# Calculated change in volume per atom, distance to the site's neighbours and maximum gap near the Fermi level for antimony-doped crystals

Below you will find 12 antimony-doped crystals. Their change in volume per atom, distance to the site's neighbours and maximum gap near the Fermi level were calculated with GFN1-xTB, and tblite 0.8.0 was the program used.

```
crystal    crystal structure                      defect  change in volume (%)  mean distance to neighbours (Å)  max. gap near the Fermi level (eV)
WMo2Se3S3                 Cm  Sb-doped, cell of 27 atoms                  -1.6                            2.848                               0.882
MoSeS                 P6_3mc  Sb-doped, cell of 24 atoms                  -1.9                            2.827                               0.737
WMoSe2S2               P-6m2  Sb-doped, cell of 24 atoms                  -1.5                            2.755                               0.407
W2SeS3                   R3m  Sb-doped, cell of 24 atoms                  -0.8                            2.742                               0.867
WSeS                   P-6m2  Sb-doped, cell of 24 atoms                  -1.1                            2.741                               0.542
Ge                  P4_32_12  Sb-doped, cell of 24 atoms                   1.2                            2.698                               0.354
SiGe                    C2/c  Sb-doped, cell of 32 atoms                   0.8                            2.649                               0.234
BP                  wurtzite  Sb-doped, cell of 72 atoms                   0.9                            2.174                               2.514
Si7SnC8                F-43m  Sb-doped, cell of 32 atoms                   1.2                            2.131                               2.032
TiSi4C5                  R3m  Sb-doped, cell of 40 atoms                   0.9                            2.113                               0.902
Si4SnC5                I-4m2  Sb-doped, cell of 50 atoms                   0.2                            2.103                               1.809
C                    diamond  Sb-doped, cell of 54 atoms                   5.9                            1.887                               5.684
```

Among these crystals, Sb-doped WMo2Se3S3 has the largest distance to the site's neighbours (2.848 Å). The smallest value, 1.887 Å, is found for Sb-doped C. Next, compare distance to the site's neighbours and change in volume per atom. In this table, a larger distance to the site's neighbours usually goes along with a smaller change in volume per atom. Not every pair follows it. Compare Sb-doped Ge and Sb-doped Si4SnC5: the distance to the site's neighbours of Sb-doped Ge is 2.698 Å, that of Sb-doped Si4SnC5 is 2.103 Å, but for the change in volume per atom we find 1.2 % for Sb-doped Ge and 0.2 % for Sb-doped Si4SnC5, so the change in volume per atom of Sb-doped Ge is larger. Splitting the table into two groups helps. Those that contain carbon, 4 crystals in all, average 2.058 Å in distance to the site's neighbours, compared with 2.679 Å for the rest.